The table lists band gap, maximum zone-centre phonon frequency without LO shift and minimum optical phonon frequency for 9 crystals of space group I-4m2, calculated with PBE in CP2K 2026.2.

```
crystal     band gap (eV)  max. phonon at Γ, no LO shift (cm⁻¹)  min. optical phonon at Γ (cm⁻¹)
AlGa2AsP2            1.22                                 423.5                            122.4
Al2GaSbAs2           0.74                                 358.9                             72.4
Al2GaSb3             0.59                                 326.1                             24.8
Al2InSb3             0.56                                 317.2                             45.5
LaPdRuSn2            0.00                                 206.7                             70.7
GaIn2P3              0.55                                 333.1                            -68.2
In3SbP2              0.00                                 288.8                             44.2
Al2InBi3             0.00                                 288.5                             30.6
Zn3SeS2              1.59                                 309.8                             72.3
```

Mean band gap: 0.28 eV for the 4 crystals that contain indium, 0.83 eV for the rest. A larger band gap generally goes with a higher maximum zone-centre phonon frequency without LO shift, though not in every case. Zn3SeS2 and GaIn2P3 go against this tendency. Zn3SeS2 has the larger band gap (1.59 eV against 0.55 eV), yet its maximum zone-centre phonon frequency without LO shift is lower: 309.8 cm⁻¹ against 333.1 cm⁻¹.

A minus sign in the phonon frequency column denotes an imaginary frequency, which indicates that the structure is not stable in its current form.